Computed Fermi velocity and density of states near the Fermi level for crystals of two elements

Calculated Fermi velocity and density of states near the Fermi level (method LDA, code GPAW) are tabulated for 7 crystals of two elements. Before these calculations, all structures were relaxed with rVV10. The column for mean atomic mass is derived from the formula alone.

\begin{tabular}{lrrr}
\hline
crystal & mean atomic mass (u) & mean Fermi velocity (×10⁵ m/s) & DOS within 0.2 eV of the Fermi level (states/eV per atom) \\
\hline
ReTe2 (CdI2 type) & 147.14 & 2.65 & 0.9 \\
WTe2 (CdI2 type) & 146.35 & 3.45 & 0.4 \\
CrTe2 (P-3m1) & 102.40 & 4.66 & 0.6 \\
FeS (P4/nmm) & 43.95 & 3.08 & 0.5 \\
NiCl2 (P4/mmm) & 43.20 & 2.27 & 1.4 \\
CuO (P4/nmm) & 39.77 & 4.71 & 0.5 \\
SiC (rock salt) & 20.05 & 5.42 & 0.2 \\
\hline
\end{tabular}

Of all entries, the density of states near the Fermi level is highest for NiCl2, at 1.4 states/eV per atom, and lowest for SiC, at 0.2 states/eV per atom. Crystals with a higher density of states near the Fermi level tend to have a lower Fermi velocity. CrTe2 has a higher density of states near the Fermi level than FeS, 0.6 states/eV per atom against 0.5 states/eV per atom, but a higher Fermi velocity, 4.66 ×10⁵ m/s against 3.08 ×10⁵ m/s. This runs against the trend.